This table covers 7 crystals that contain scandium. The maximum zone-centre phonon frequency without LO shift, density, minimum optical phonon frequency and minimum direct gap shown for each were computed with r2SCAN, and the runs were done in the unnamed code.

```
crystal            max. phonon at Γ, no LO shift (cm⁻¹)  density (g/cm³)  min. optical phonon at Γ (cm⁻¹)  minimum direct gap (eV)
YScN2 (C2/m)                                      622.6             5.14                            115.0                      1.1
ScIn3N4 (P-43m)                                   617.6             6.04                            118.2                      1.4
ScAlN2 (Pna2_1)                                   744.6             3.42                            164.0                      3.5
Sc2GaIn2N5 (R3m)                                  644.5             6.64                             78.1                      2.3
YSc4N5 (I4/m)                                     578.1             4.66                            194.5                      1.0
Sc2Ga2InN5 (C2/m)                                 671.2             6.32                             35.6                      2.5
ScPO4 (I4_1/amd)                                 1081.6             3.69                            123.8                      5.4
```

The minimum optical phonon frequency and the density tend to move in opposite directions, so a higher minimum optical phonon frequency usually comes with a lower density. The trend does not hold for ScIn3N4 and YScN2. With 118.2 cm⁻¹ against 115.0 cm⁻¹, ScIn3N4 has the higher minimum optical phonon frequency, and still its density, at 6.04 g/cm³, is higher than that of YScN2, at 5.14 g/cm³. The density spans from 3.42 g/cm³ for ScAlN2 to 6.64 g/cm³ for Sc2GaIn2N5.